Band gaps of crystals of space group P-4m2 that contain sulfur

Here we look at 10 crystals of space group P-4m2 that contain sulfur. Their band gaps were calculated with WC in FLEUR and are given in the table. The crystal structures had been relaxed with PBEsol before these calculations. The mean atomic mass in the table is not a result of the calculations. It follows directly from the formula.

| crystal | mean atomic mass (u) | band gap (eV) |
|---|---|---|
| MgZnS2 | 38.5 | 2.52 |
| Zn2SeS | 60.4 | 1.51 |
| CdZnS2 | 60.5 | 1.34 |
| Zn2TeS | 72.6 | 0.86 |
| ZrHfS4 | 66.3 | 0.67 |
| ZnHgS2 | 82.5 | 0.45 |
| Cd2TeS | 96.1 | 0.41 |
| CdHgS2 | 94.3 | 0.16 |
| HfWS4 | 81.8 | 0.00 |
| Hg2SeS | 128.1 | 0.00 |

Crystals with a larger band gap mostly have a lower mean atomic mass. Cd2TeS and HfWS4 go against this. Although Cd2TeS has the larger band gap of the two, 0.41 eV against 0.00 eV, its mean atomic mass is higher, 96.1 u against 81.8 u. The 5 crystals that contain zinc have a mean band gap of 1.34 eV, the others one of 0.25 eV.